We calculated the density and mean nearest-neighbour distance of 16 crystals that contain sulfur with SevenNet-0+D3(BJ), using SevenNet, and list them in the table. The mean atomic mass needs no calculation of the crystal, since it follows from the formula alone.

```
crystal       structure  mean atomic mass (u)  density (g/cm³)  mean nearest-neighbour distance (Å)
W2Se3S               Cm                   106             9.03                                 2.47
WSeS                R3m                    98             8.84                                 2.45
WSeS               C2/m                    98             8.67                                 2.44
W2MoSe3S3            Cm                    89             7.88                                 2.44
Bi3SbTe3S3          R3m                   123             7.18                                 2.91
HfSeS            P2_1/m                    97             7.05                                 2.58
SbSI               Pnma                    94             5.37                                 2.72
La3AgGeS7          P6_3                    68             5.06                                 2.47
GaInSeS           P-6m2                    74             4.76                                 2.52
CdS         zinc blende                    72             4.75                                 2.54
ZnCd2S3            Imm2                    64             4.61                                 2.40
SnS2          CdI2 type                    61             4.46                                 2.58
KLiTaNbS6            R3                    51             3.95                                 2.38
BaCaS2             R-3m                    60             3.69                                 2.95
KYSO               Pmm2                    44             2.74                                 2.42
BeS         zinc blende                    21             2.43                                 2.09
```

Of the crystals in the table, W2Se3S has the highest density, at 9.03 g/cm³, while BeS has the lowest, at 2.43 g/cm³. On the whole, the density is higher where the mean atomic mass is higher, although the rule is not strict.

Not every pair fits, however. Compared with WSeS (R3m), Bi3SbTe3S3 has the higher mean atomic mass, 123 u against 98 u, and still its density of 7.18 g/cm³ is lower than the 8.84 g/cm³ of WSeS (R3m). Although the atoms of Bi3SbTe3S3 are heavier, it is the less dense of the two, because they take up more room: 28.40 Å³ per atom against 18.45 Å³ for WSeS (R3m). Since density is the mean atomic mass divided by the volume per atom, the larger volume outweighs the heavier mass. Among the crystals, 4 contain tungsten. Their density averages 8.61 g/cm³, while that of the others averages 4.67 g/cm³.